Below are 16 crystals that contain strontium. Their elastic constant C33, transverse speed of sound and Poisson's ratio were calculated with SevenNet-l3i5. The program was SevenNet.

| crystal | structure | C33 (GPa) | transverse speed of sound (km/s) | Poisson's ratio |
|---|---|---|---|---|
| BaSr2Hf3O9 | P4/mmm | 327 | 3.560 | 0.2509 |
| SrHf2PbO6 | P4/mmm | 327 | 3.173 | 0.2739 |
| Sr2TaAlO6 | P4/mcc | 320 | 3.814 | 0.2616 |
| Sr2HfSnO6 | P4/m | 312 | 3.631 | 0.2528 |
| Sr3Nb2SnO9 | P4/mmm | 277 | 3.557 | 0.2996 |
| Sr2TaRuO6 | P4/mmm | 271 | 3.152 | 0.3215 |
| Sr3ZrRuO7 | I4mm | 238 | 3.481 | 0.2904 |
| BaSrPb2O6 | P4/mmm | 206 | 2.731 | 0.2755 |
| BaSrIrO4 | I4mm | 196 | 2.571 | 0.3073 |
| Sr3LiSbO6 | R-3c | 173 | 3.008 | 0.2789 |
| Sr2LaTaO6 | R-3 | 172 | 2.714 | 0.3230 |
| SrHfO2F2 | R3m | 171 | 2.667 | 0.3213 |
| SrZrNi4Si4 | P4mm | 120 | 2.568 | 0.3328 |
| SrPbF4 | R-3m | 103 | 2.205 | 0.3103 |
| Sr2Cu2SeSF2 | P4mm | 80 | 2.249 | 0.3090 |
| SrMg2Bi2 | P-3m1 | 45 | 1.436 | 0.3412 |

The elastic constant C33 and the transverse speed of sound tend to rise together. There may be exceptions. Compare SrHf2PbO6 with Sr2HfSnO6. SrHf2PbO6 has an elastic constant C33 of 327 GPa, Sr2HfSnO6 one of 312 GPa. Still, SrHf2PbO6 has a lower transverse speed of sound, with 3.173 km/s against 3.631 km/s.

Compare BaSrIrO4 with Sr2LaTaO6. The elastic constant C33 is 196 GPa for BaSrIrO4 and 172 GPa for Sr2LaTaO6. BaSrIrO4 thus has the higher elastic constant C33. Its transverse speed of sound is nevertheless lower, with 2.571 km/s versus 2.714 km/s. This is another exception. Averaged over the 12 crystals that contain oxygen, the elastic constant C33 is 249 GPa. Averaged over the others, it is 87 GPa.